The table below lists the ionisation energy, band gap and electron affinity of 9 films that contain nitrogen, all calculated with r2SCAN+D3(BJ)-ATM in the unnamed plane-wave code.

\begin{tabular}{lrrrrr}
\hline
crystal & crystal structure & film & ionisation energy (eV) & band gap (eV) & electron affinity (eV) \\
\hline
Sc4InN5(110) & I4/mmm & 6.8 Å & 3.929 & 1.37 & 2.560 \\
InN(10-10) & wurtzite & 6.1 Å & 5.250 & 0.76 & 4.494 \\
Hf2CN4(10-11) & P-3m1 & 11.3 Å & 5.734 & 3.06 & 2.671 \\
ScInN2(110) & P4/mmm & 4.6 Å & 3.833 & 0.28 & 3.548 \\
Sc3InN4(110) & P4/mmm & 11.4 Å & 4.039 & 1.25 & 2.789 \\
TaNO(010) & P2\_1/c & 7.6 Å & 3.208 & 0.95 & 2.262 \\
ZnAlNO(100) & Pca2\_1 & 13.7 Å & 5.662 & 2.18 & 3.477 \\
Al2GaInN4(100) & I-4 & 9.1 Å & 5.045 & 0.72 & 4.330 \\
HC2N3(110) & Cmc2\_1 & 11.6 Å & 6.826 & 3.37 & 3.456 \\
\hline
\end{tabular}

On the whole, crystals with a higher ionisation energy also have a larger band gap, though the trend is not strict. One exception is InN(10-10) against Sc4InN5(110): InN(10-10) has the higher ionisation energy (5.250 eV against 3.929 eV), yet its band gap is smaller, at 0.76 eV compared with 1.37 eV.